## Lattice parameter a and Poisson's ratio of crystals of space group P-3m1 that contain phosphorus

Let's start with the table. It has 14 crystals of space group P-3m1 that contain phosphorus, and the lattice parameter a and Poisson's ratio for each come from calculations with MACE-MPA-0 in MACE.

| crystal | a (Å) | Poisson's ratio |
|---|---|---|
| SrCd2P2 | 4.3783 | 0.28 |
| BaMg2P2 | 4.3601 | 0.23 |
| Na3Bi2PS6 | 3.9680 | 0.24 |
| TaNb2P3 | 3.5029 | 0.28 |
| Ta3Nb3P4C2 | 3.3250 | 0.33 |
| Nb3P2C | 3.3239 | 0.31 |
| NbMnP2 | 3.2917 | 0.24 |
| HfMoP2 | 3.2852 | 0.26 |
| TaMnP2 | 3.2816 | 0.27 |
| CoMoP2 | 3.2576 | 0.31 |
| FeMoP2 | 3.1959 | 0.30 |
| CrMoP2 | 3.1865 | 0.23 |
| VMnP2 | 3.1742 | 0.24 |
| CrFeP2 | 3.1537 | 0.32 |

If you try to match lattice parameter a against Poisson's ratio, nothing systematic comes out here. If you look at NbMnP2 and CoMoP2, the lattice parameter a is close, 3.2917 Å versus 3.2576 Å, but the Poisson's ratio is 0.24 versus 0.31, which is a clear difference.